**Crystals of space group Imm2 and their calculated minimum direct gaps**

Calculations with r2SCAN+D3(BJ), carried out in VASP 6.6.1, provide the minimum direct gaps of the 13 crystals of space group Imm2 listed in the table below. The calculations were performed on crystal structures that had first been relaxed with PBEsol. It should be kept in mind that the mean atomic mass follows from the formula and is therefore not an outcome of the calculations.

| crystal | mean atomic mass (u) | minimum direct gap (eV) |
|---|---|---|
| Si2GeSnO8 | 31.29 | 3.354 |
| Mg2Zn3O5 | 32.47 | 2.114 |
| AlGaInP3 | 50.74 | 1.886 |
| Al2InAsP2 | 50.94 | 1.535 |
| Al3In2As4P | 64.12 | 1.594 |
| Zn5TeSe2S2 | 67.66 | 1.678 |
| Ga2In3As2P3 | 72.67 | 0.795 |
| Al2InSbAs2 | 73.40 | 0.970 |
| Al2GaSb2As | 73.69 | 0.982 |
| Mg2Pb3SeS4 | 87.74 | 1.434 |
| In3SbP2 | 88.03 | 0.430 |
| Ba5In4Te4S7 | 94.04 | 1.728 |
| AlGaInSb3 | 96.13 | 0.628 |

Among these crystals, the minimum direct gap is largest for Si2GeSnO8 (3.354 eV) and smallest for In3SbP2 (0.430 eV). In most cases, a higher mean atomic mass is accompanied by a smaller minimum direct gap.

The tendency does not hold for Ba5In4Te4S7 and Ga2In3As2P3. The mean atomic mass is 94.04 u for Ba5In4Te4S7 and 72.67 u for Ga2In3As2P3, but the minimum direct gap of Ba5In4Te4S7, 1.728 eV, is larger than the 0.795 eV of Ga2In3As2P3. Separating the 4 crystals that contain antimony from the remainder gives mean values of the minimum direct gap of 0.752 eV and 1.791 eV, respectively.